Listed: 11 films with (100) faces, with their surface energy and work function from PBEsol calculations in VASP 6.6.1.

| crystal | crystal structure | film | surface energy (J/m²) | work function (eV) |
|---|---|---|---|---|
| CsMnP(100) | P4/nmm | 9.5 Å | 0.57 | 2.188 |
| TiTa(100) | Cmmm | 6.5 Å | 2.27 | 3.583 |
| ZrTiSi2(100) | P2_1/m | 10.3 Å | 2.02 | 3.647 |
| AlGa(100) | C2/m | 9.5 Å | 0.76 | 4.111 |
| TaW(100) | C2/m | 16.0 Å | 3.74 | 4.136 |
| PdPtAs4(100) | P-1 | 4.2 Å | 0.83 | 4.712 |
| Ga5SbAs2P2(100) | Imm2 | 6.0 Å | 0.73 | 4.732 |
| TaNbTe8(100) | P422 | 19.4 Å | 0.15 | 4.767 |
| TaNbN2(100) | Imm2 | 5.8 Å | 3.52 | 4.810 |
| NiPtMo(100) | Imm2 | 6.7 Å | 2.90 | 4.820 |
| PtIrSi2(100) | Pmn2_1 | 7.1 Å | 2.19 | 4.956 |

The largest work function belongs to PtIrSi2(100), at 4.956 eV. The smallest belongs to CsMnP(100), at 2.188 eV. Work function and surface energy appear unrelated in these data. Similar work function, different surface energy: TaNbTe8(100) has 4.767 eV and 0.15 J/m², TaNbN2(100) has 4.810 eV and 3.52 J/m².